## Calculated effective electron mass and volume per atom for crystals of space group Fd-3m

For this part of the report we calculated the effective electron mass and volume per atom of 11 crystals of space group Fd-3m using PBEsol in GPAW, and the results are collected in the table.

| crystal | electron mass (mₑ) | volume per atom (Å³) |
|---|---|---|
| WN2 | 0.14 | 25.6 |
| MgZnSe2 | 0.22 | 19.3 |
| Tl2BrCl | 0.30 | 33.2 |
| Nb2Cd2O7 | 0.32 | 12.6 |
| RbAlO2 | 0.38 | 16.5 |
| Ca2Ta2O7 | 0.69 | 12.9 |
| V2Cd2O7 | 0.72 | 11.1 |
| Lu2Ti2O7 | 0.94 | 11.3 |
| Sc2Ti2O7 | 1.06 | 10.6 |
| Lu2Si2O7 | 1.13 | 9.8 |
| Sc2Si2O7 | 1.72 | 9.1 |

- Tl2BrCl comes out with the largest volume per atom in the table, 33.2 Å³, while Sc2Si2O7 has the smallest, 9.1 Å³.
- When we compare the volume per atom with the effective electron mass, we see that a larger volume per atom usually comes with a smaller effective electron mass.
- Tl2BrCl and WN2 depart from this pattern. The volume per atom is larger for Tl2BrCl (33.2 Å³) than for WN2 (25.6 Å³), yet the effective electron mass of Tl2BrCl, at 0.30 mₑ, is larger than the 0.14 mₑ found for WN2.
- The 8 crystals that contain oxygen have a mean volume per atom of 11.7 Å³, compared with 26.0 Å³ for the others.